### Maximum gap near the Fermi level and distance to the site's neighbours of point defects in crystals that contain gallium

We list 12 point defects in crystals that contain gallium in the table below. Each row shows the maximum gap near the Fermi level and distance to the site's neighbours of one crystal. These values were computed with r2SCAN in VASP 6.6.1.

| crystal | crystal structure | defect | max. gap near the Fermi level (eV) | mean distance to neighbours (Å) |
|---|---|---|---|---|
| GaSb | zinc blende | Sn-doped, cell of 32 atoms | 0.36 | 2.615 |
| AlGaIn2O6 | P-6m2 | 5.56% F | 2.28 | 2.080 |
| Al5GaN6 | Cm | 16.7% O | 2.87 | 1.998 |
| Ga3AlAs4 | Cm | 12.5% Se | 0.99 | 2.557 |
| Sc3Al2GaN6 | Cm | 5.56% O | 2.46 | 2.051 |
| AlGa2Sb3 | Cm | 25% Si | 0.39 | 2.652 |
| GaAlN2 | R-3m | 6.25% Ge | 2.28 | 2.101 |
| GaAlAs2 | R3m | 12.5% Sn | 1.06 | 2.621 |
| Ga4In3As5P2 | R3m | 6.67% Te | 0.34 | 2.773 |
| Al2GaIn2Sb5 | Imm2 | 10% Sn | 0.70 | 2.660 |
| GaIn4P5 | Imm2 | 20% Se | 0.72 | 2.738 |
| Ga2In2SeS3 | – | 12.5% Ge, sheet | 1.44 | 2.505 |

Crystals with a larger distance to the site's neighbours mostly have a smaller maximum gap near the Fermi level. Compare GaIn4P5 with 20% Se with Sn-doped GaSb. The distance to the site's neighbours is larger for GaIn4P5 with 20% Se (2.738 Å against 2.615 Å). The maximum gap near the Fermi level is larger for GaIn4P5 with 20% Se (0.72 eV against 0.36 eV). This runs against the tendency. Ga4In3As5P2 with 6.67% Te has the largest distance to the site's neighbours in the table, at 2.773 Å. Al5GaN6 with 16.7% O has the smallest, at 1.998 Å.